This table lists substitution energy and maximum atomic spin moment for 9 gallium-doped crystals. All values were calculated with PBEsol in Quantum ESPRESSO.

```
crystal	crystal structure	defect	substitution energy (eV)	max. spin moment of an atom (μB)
SiCO4	P2_1	Ga-doped, cell of 24 atoms	-1.07	0.17
MnNi3	Cu3Au type	Ga-doped, cell of 32 atoms	-0.93	3.02
MnMoO4	P2/c	Ga-doped, cell of 24 atoms	-0.09	3.65
GeSn3O8	P2	Ga-doped, cell of 24 atoms	1.64	0.15
HfGeO4	I4_1/a	Ga-doped, cell of 24 atoms	1.65	0.10
SiGe2SnO8	C2	Ga-doped, cell of 24 atoms	2.16	0.33
Mg2SiSnO6	R3	Ga-doped, cell of 40 atoms	4.81	0.06
Mg2TiSiO6	R3	Ga-doped, cell of 40 atoms	4.88	0.07
SiO2	P3_121	Ga-doped, cell of 27 atoms	5.84	0.13
```

The substitution energies mostly run against the maximum atomic spin moments. A crystal with a larger maximum atomic spin moment usually has a lower substitution energy. Ga-doped MnMoO4 and Ga-doped SiCO4 run against this tendency. The maximum atomic spin moment of Ga-doped MnMoO4 is larger, at 3.65 μB against 0.17 μB. Yet its substitution energy is higher, at -0.09 eV against -1.07 eV. A further case runs against the tendency. For Ga-doped SiGe2SnO8, the maximum atomic spin moment is 0.33 μB, and for Ga-doped GeSn3O8 it is 0.15 μB. The substitution energy of Ga-doped SiGe2SnO8 is higher, at 2.16 eV compared to 1.64 eV for Ga-doped GeSn3O8. The substitution energy ranges from -1.07 eV for Ga-doped SiCO4 to 5.84 eV for Ga-doped SiO2. The mean substitution energy is 3.32 eV for the 5 crystals that contain silicon. For the remaining crystals it is 0.57 eV. The defects here are neutral. Atoms are exchanged with the pure elements in computing their energies.